**Calculated band gap, mean nearest-neighbour distance and effective electron mass, crystals that contain selenium**

I computed band gap, mean nearest-neighbour distance and effective electron mass for 10 crystals that contain selenium with PBE+D3(BJ), using VASP. The results are in the table. The mean atomic mass column comes straight from the formula. Whether each of these crystals can be made is open. Calculations of this kind do not answer it, and some crystals are purely theoretical.

```
crystal              band gap (eV)  mean atomic mass (u)  mean nearest-neighbour distance (Å)  electron mass (mₑ)
Bi4Sb4Te6Se3S3 (Pm)          0.307                 121.1                                 2.94                0.23
ZnSnTeSe (R3m)               0.369                  97.7                                 2.65                0.33
CaSbSe3 (R-3)                1.196                  79.8                                 2.60                0.61
In2SeS (P6_3mc)              0.574                  85.2                                 2.60                0.11
HfSeS (Pm)                   0.306                  96.5                                 2.58                0.45
In4SeS3 (P-3m1)              0.678                  79.3                                 2.57                0.12
Ga2In4Se3S3 (Cm)             1.137                  77.7                                 2.56                0.24
WMo3Te2Se3S3 (Pm)            0.592                  88.3                                 2.48                0.49
MgZn3Se2S2 (P3m1)            1.775                  55.3                                 2.38                0.16
SiSeS (Pbam)                 1.961                  46.4                                 2.19                0.77
```

The band gap is largest for SiSeS, with 1.961 eV, and smallest for HfSeS, with 0.306 eV. Crystals with a larger band gap mostly have a lower mean atomic mass. Compare Bi4Sb4Te6Se3S3 and HfSeS. The band gap of Bi4Sb4Te6Se3S3 is larger (0.307 eV against 0.306 eV), but its mean atomic mass, 121.1 u, is higher than that of HfSeS, 96.5 u. Crystals that contain tellurium (3 of them) show a mean band gap of 0.423 eV. The others show 1.090 eV.